**Point defects in crystals that contain oxygen: substitution energy, change in volume per atom and distance to the site's neighbours**

Listed below are the substitution energy, change in volume per atom and distance to the site's neighbours of 10 point defects in crystals that contain oxygen. All values were obtained from r2SCAN calculations in the unnamed code.

```
crystal,crystal structure,defect,substitution energy (eV),change in volume (%),mean distance to neighbours (Å)
Al2O3,Pbcn,"Pb-doped, cell of 40 atoms",8.5,4.871,2.2416
ZnO,wurtzite,"Pd-doped, cell of 36 atoms",4.5,1.374,2.1553
LiNbO3,R-3,"S-doped, cell of 40 atoms",3.6,3.876,2.4002
Cu4O3,I4_1/amd,"Cl-doped, cell of 28 atoms",2.6,5.889,2.1580
AlGaO3,R32,"Zr-doped, cell of 40 atoms",2.6,4.241,2.1022
GeSn3O8,C2/m,"In-doped, cell of 48 atoms",2.3,0.794,2.1289
Bi2TeO2,I4/mmm,"Pb-doped, cell of 25 atoms",-0.2,2.296,2.5121
CaCuO2,P4/mmm,"Sc-doped, cell of 32 atoms",-1.4,-1.186,2.3187
Ca2CuO3,Immm,"Li-doped, cell of 30 atoms",-1.6,-0.668,1.9647
BiFeO3,R3c,"Ti-doped, cell of 30 atoms",-4.1,0.749,1.9908
```

The change in volume per atom ranges from -1.186 % for Sc-doped CaCuO2 to 5.889 % for Cl-doped Cu4O3. For most pairs of crystals in the table, the one with the higher substitution energy also has the larger change in volume per atom. An exception is Pd-doped ZnO: its substitution energy is higher than that of Cl-doped Cu4O3 (4.5 eV against 2.6 eV), yet its change in volume per atom is smaller (1.374 % against 5.889 %). The defects are treated as neutral. Defect energies are given with respect to exchange of atoms with the pure elements.